## Density and volume per atom of crystals that contain cobalt

The table lists the density and volume per atom of 7 crystals that contain cobalt. The values were calculated with PBEsol+D3(BJ) in VASP. The mean atomic mass comes from the formula alone, not from the calculations.

```
crystal	structure	density (g/cm³)	volume per atom (Å³)	mean atomic mass (u)
TiCo	CsCl type	7.3	12.2	53
Co2Pd	CdI2 type	10.7	11.7	75
CoO	wurtzite	6.1	10.2	37
CoO	zinc blende	6.1	10.1	37
CoO	I4/mmm	6.5	9.6	37
CoO	R-3m	6.5	9.6	37
CoO	rock salt	7.1	8.8	37
```

The table shows a tendency. The higher the density, the higher the mean atomic mass, in most cases.